For 13 crystals that contain magnesium, the following table gives the density and volume per atom as calculated with PBE in VASP 6.6.1. The mean atomic mass is not a result of the calculations. It follows directly from the formula.

```
crystal,mean atomic mass (u),density (g/cm³),volume per atom (Å³)
MgS3 (P-6m2),30,2.350,21.28
MgFe3O (Pm-3m),42,3.845,17.95
RbMg2 (P6/mmm),45,2.016,36.81
Mg2SeS4 (R-3m),37,2.466,24.61
Mg3Br (P6_3/mmc),38,2.214,28.65
MgCd2SO2 (P4/mmm),52,5.206,16.65
Tm2MgC2 (C2/m),77,7.304,17.56
Mg2Re (I4/mmm),78,7.530,17.26
Mg3H (P6_3/mmc),18,1.548,19.83
Mg3Sn2N2 (I4/mmm),48,4.459,18.00
MgBPS4 (F-43m),28,1.600,28.81
BaMgPF (P4/nmm),53,3.870,22.70
MgSn2N2 (P-4m2),58,5.273,18.25
```

The volume per atom ranges from 16.65 Å³ for MgCd2SO2 up to 36.81 Å³ for RbMg2. As a rule of thumb, the density tends to be lower where the volume per atom is larger. There are exceptions. Not all crystals follow this pattern. The volume per atom is larger for Mg2SeS4 (24.61 Å³) than for Mg3H (19.83 Å³), whereas the density of Mg2SeS4 (2.466 g/cm³) is higher than that of Mg3H (1.548 g/cm³). Mg2SeS4 has more volume per atom than Mg3H, but its atoms are also heavier on average, at 37 u compared with 18 u. Density is mean atomic mass over volume per atom, so this higher mass is what makes Mg2SeS4 the denser crystal.